### Minimum direct gap and effective electron mass in a set of crystals of space group F-43m

For 14 crystals of space group F-43m the calculated minimum direct gap and effective electron mass are given below. The calculations used PBEsol and were run in FLEUR. The mean atomic mass needs no calculation, since it follows from the formula of each crystal.

| crystal | minimum direct gap (eV) | mean atomic mass (u) | electron mass (mₑ) |
|---|---|---|---|
| MgAl4PbO8 | 2.877 | 33 | 1.843 |
| TiZnGaIr | 0.584 | 94 | 1.661 |
| MgTiGaIr | 1.171 | 84 | 0.891 |
| CaMgFeH6 | 1.516 | 14 | 0.888 |
| BaSrZrTiO6 | 2.393 | 46 | 0.589 |
| KBaZrNbO6 | 2.298 | 46 | 0.471 |
| LiLu4AlS8 | 1.074 | 71 | 0.389 |
| BaSrMgTeO6 | 2.297 | 47 | 0.354 |
| MgAl4CdO8 | 3.553 | 27 | 0.342 |
| KBaNbPbO6 | 1.474 | 57 | 0.283 |
| LiLu4InS8 | 0.665 | 77 | 0.244 |
| ZnGa4CdO8 | 2.023 | 42 | 0.215 |
| MgZnAl4Se8 | 1.677 | 59 | 0.183 |
| ZnIn4CdO8 | 1.115 | 55 | 0.166 |

Of all entries, MgAl4PbO8 shows the largest effective electron mass (1.843 mₑ) and ZnIn4CdO8 the smallest (0.166 mₑ). Sorting by minimum direct gap does not bring the effective electron masses into any recognisable order. The mean effective electron mass is 1.047 mₑ for the 3 crystals that contain titanium and 0.489 mₑ for the rest.

These results say nothing about whether every one of these crystals can actually be made, and some are known only from calculations.